We calculate surface energy and mean nearest-neighbour distance for 13 films that contain lanthanum with PBE, using the unnamed code, and list them below.

| crystal | crystal structure | film | surface energy (J/m²) | mean nearest-neighbour distance (Å) |
|---|---|---|---|---|
| LaY(11-20) | R3m | 7.4 Å | 0.90 | 3.5007 |
| LaI(11-20) | NiAs type | 6.0 Å | 0.56 | 3.2836 |
| La3ScGe3(11-20) | P-6m2 | 7.0 Å | 0.99 | 2.8626 |
| LaGa2Ni(100) | Cmmm | 10.7 Å | 1.16 | 2.6136 |
| La2AlGa3Ni2(100) | Cmmm | 10.6 Å | 1.23 | 2.6084 |
| LaIrGe3(100) | I4mm | 6.7 Å | 0.96 | 2.5954 |
| LaNi2SiSn(100) | I4mm | 4.3 Å | 1.08 | 2.4146 |
| LaAgSO(100) | P4/nmm | 4.1 Å | 0.62 | 2.3849 |
| LaY4N5(11-20) | R-3m | 5.3 Å | 2.22 | 2.3417 |
| NaLaO2(110) | I4_1/amd | 8.5 Å | 1.15 | 2.2981 |
| LaAgO2(11-20) | P6_3/mmc | 9.6 Å | 0.65 | 2.1156 |
| LaB5C(110) | P4mm | 8.8 Å | 1.99 | 1.8157 |
| LaC2(110) | I4/mmm | 11.2 Å | 0.55 | 1.7443 |

Of all entries, LaY4N5(11-20) has the highest surface energy, 2.22 J/m², and LaC2(110) the lowest, 0.55 J/m². Knowing the mean nearest-neighbour distance of a crystal here says little about its surface energy.